I calculated the work function, density of states near the Fermi level and mean nearest-neighbour distance for 15 films with (100) faces with PBEsol, using GPAW, and list the results below.

<table>
<tr><th>crystal</th><th>crystal structure</th><th>film</th><th>work function (eV)</th><th>DOS within 0.2 eV of the Fermi level (states/eV per atom)</th><th>mean nearest-neighbour distance (Å)</th></tr>
<tr><td>Al5Ag(100)</td><td>C2/m</td><td>7.0 Å</td><td>4.1</td><td>0.5</td><td>2.832</td></tr>
<tr><td>Al5Ga(100)</td><td>C2/m</td><td>12.0 Å</td><td>4.2</td><td>0.4</td><td>2.796</td></tr>
<tr><td>TaGa3(100)</td><td>I4/mmm</td><td>9.5 Å</td><td>4.5</td><td>0.4</td><td>2.678</td></tr>
<tr><td>LaAl3Cu(100)</td><td>–</td><td>8 Å, Cu at the surface</td><td>4.0</td><td>0.6</td><td>2.600</td></tr>
<tr><td>WSiGe(100)</td><td>P4/nmm</td><td>9.8 Å</td><td>4.8</td><td>0.6</td><td>2.578</td></tr>
<tr><td>CuW(100)</td><td>P4/nmm</td><td>6.4 Å</td><td>4.0</td><td>0.6</td><td>2.458</td></tr>
<tr><td>TiSi2(100)</td><td>Fddd</td><td>4.8 Å</td><td>4.0</td><td>0.6</td><td>2.454</td></tr>
<tr><td>NiRuGe2(100)</td><td>P2_1</td><td>9.4 Å</td><td>4.5</td><td>0.5</td><td>2.411</td></tr>
<tr><td>ZnAl4Ni(100)</td><td>I422</td><td>6.0 Å</td><td>4.4</td><td>0.4</td><td>2.402</td></tr>
<tr><td>Fe3Co(100)</td><td>Pmma</td><td>4.0 Å</td><td>4.9</td><td>1.1</td><td>2.367</td></tr>
<tr><td>CoNiSi(100)</td><td>Pnma</td><td>9.8 Å</td><td>4.5</td><td>1.0</td><td>2.282</td></tr>
<tr><td>Si3Ge2C(100)</td><td>I-4m2</td><td>5.4 Å</td><td>5.0</td><td>0.4</td><td>2.169</td></tr>
<tr><td>Ti3MoN2(100)</td><td>Imm2</td><td>6.2 Å</td><td>3.7</td><td>0.8</td><td>1.996</td></tr>
<tr><td>RuWO4(100)</td><td>Cmmm</td><td>13.5 Å</td><td>5.7</td><td>0.5</td><td>1.905</td></tr>
<tr><td>CaCO(100)</td><td>–</td><td>9 Å, C at the surface</td><td>2.7</td><td>0.5</td><td>1.645</td></tr>
</table>

The density of states near the Fermi level and the work function do not follow each other in any clear way here. Among the 3 entries that contain tungsten, the work function averages 4.8 eV. The remaining crystals average 4.2 eV. RuWO4(100) has the largest work function in the table, at 5.7 eV, and CaCO(100) the smallest, at 2.7 eV.